**Surface energy, mean nearest-neighbour distance, minimum direct gap and electron affinity of films that contain selenium**

The table lists the surface energy, mean nearest-neighbour distance, minimum direct gap and electron affinity of 6 films that contain selenium. All values were calculated with PBEsol in VASP 6.6.1.

| crystal | crystal structure | film | surface energy (J/m²) | mean nearest-neighbour distance (Å) | minimum direct gap (eV) | electron affinity (eV) |
|---|---|---|---|---|---|---|
| Bi2SeO2(100) | I4/mmm | 7.7 Å | 0.6 | 2.311 | 1.56 | 3.480 |
| Zn2SeS(11-20) | R3m | 3.9 Å | 0.4 | 2.278 | 2.64 | 3.283 |
| NaSbTeSe(11-20) | R3m | 8.4 Å | 0.3 | 2.734 | 1.18 | 3.520 |
| Pb2TeSe(11-20) | R-3m | 4.5 Å | 0.3 | 2.875 | 1.31 | 3.508 |
| Be3HgSe2S2(11-20) | R3m | 7.3 Å | 0.2 | 2.157 | 1.74 | 3.841 |
| HgSe(110) | zinc blende | 8.7 Å | 0.2 | 2.593 | 0.54 | 4.753 |

In the table, the electron affinity ranges from 3.283 eV for Zn2SeS(11-20) to 4.753 eV for HgSe(110). So HgSe(110) has the largest electron affinity and Zn2SeS(11-20) the smallest electron affinity. In most cases, a higher surface energy goes with a smaller electron affinity. There may be exceptions. Bi2SeO2(100) does not fit the trend when compared with Zn2SeS(11-20). It has the higher surface energy of the two (0.6 J/m² and 0.4 J/m²). However, its electron affinity is larger (3.480 eV and 3.283 eV).